Films with (111) faces: density of states near the Fermi level and net spin moment per atom

The values in the table come from PBE calculations in FLEUR and give the density of states near the Fermi level and net spin moment per atom of 8 films with (111) faces. Before these calculations, the crystal structures are relaxed with PBEsol.

| crystal | crystal structure | film | DOS within 0.2 eV of the Fermi level (states/eV per atom) | net moment per atom (μB) |
|---|---|---|---|---|
| Fe3Ni(111) | Cu3Au type | 6.0 Å | 1.142 | 2.162 |
| GdPt3(111) | Cu3Au type | 7.1 Å | 0.897 | 1.777 |
| Fe3Ge(111) | – | 8 Å, Fe at the surface | 0.660 | 1.661 |
| Co(111) | fcc | 12.0 Å | 0.913 | 1.646 |
| AlFe3(111) | Cu3Au type | 6.2 Å | 1.168 | 1.584 |
| Fe3Ni3Ge2(111) | – | 8 Å, Ni at the surface | 1.073 | 0.922 |
| Ni(111) | fcc | 8.0 Å | 1.700 | 0.669 |
| Ni3Pt(111) | Cu3Au type | 4.2 Å | 1.658 | 0.659 |

The density of states near the Fermi level ranges from 0.660 states/eV per atom for Fe3Ge(111) to 1.700 states/eV per atom for Ni(111). On the whole, the density of states near the Fermi level falls as the net spin moment per atom rises, with some exceptions. An exception is Fe3Ni(111): its net spin moment per atom of 2.162 μB is larger than that of Fe3Ge(111) (1.661 μB), while its density of states near the Fermi level of 1.142 states/eV per atom is higher than that of Fe3Ge(111) (0.660 states/eV per atom). For the crystals that contain nickel, 4 in number, the mean density of states near the Fermi level is 1.393 states/eV per atom, while the remaining crystals average 0.909 states/eV per atom.